Calculated values of maximum gap near the Fermi level and maximum atomic spin moment for point defects in crystals that contain aluminium

Here we gather the calculated maximum gap near the Fermi level and maximum atomic spin moment of 8 point defects in crystals that contain aluminium. Every value was obtained with r2SCAN+D3(BJ) using the unnamed code. Before these calculations, the crystal structures had been relaxed with a different method, namely r2SCAN.

| crystal | crystal structure | defect | max. gap near the Fermi level (eV) | max. spin moment of an atom (μB) |
|---|---|---|---|---|
| AlGa2InAs4 | P-4m2 | As vacancy (next to 2 Ga and 2 In), cell of 63 atoms | 0.56 | 0.083 |
| YScAlInO6 | R3 | Zn-doped, cell of 40 atoms | 3.68 | 0.136 |
| AlGa7N8 | Cm | Si-doped, cell of 48 atoms | 1.05 | 0.169 |
| AlGa2N3 | Imm2 | Hg-doped, cell of 30 atoms | 2.08 | 0.188 |
| Al2InN3 | Cm | C-doped, cell of 36 atoms | 0.86 | 0.342 |
| Al3GaO6 | Cm | Cd-doped, cell of 40 atoms | 4.08 | 0.379 |
| Al3BN4 | Cmc2_1 | B vacancy, cell of 31 atoms | 2.60 | 0.440 |
| Sc3AlIn2N6 | P31m | Sc vacancy, cell of 35 atoms | 0.67 | 0.573 |

Comparing the maximum atomic spin moment with the maximum gap near the Fermi level across the table, we find no consistent pattern connecting them. If we separate out the 5 crystals that contain nitrogen, their mean maximum gap near the Fermi level is 1.45 eV, while the others average 2.77 eV. Cd-doped Al3GaO6 stands out with a maximum gap near the Fermi level of 4.08 eV, the largest in the table, while the maximum gap near the Fermi level of the As vacancy in AlGa2InAs4, at 0.56 eV, is the smallest.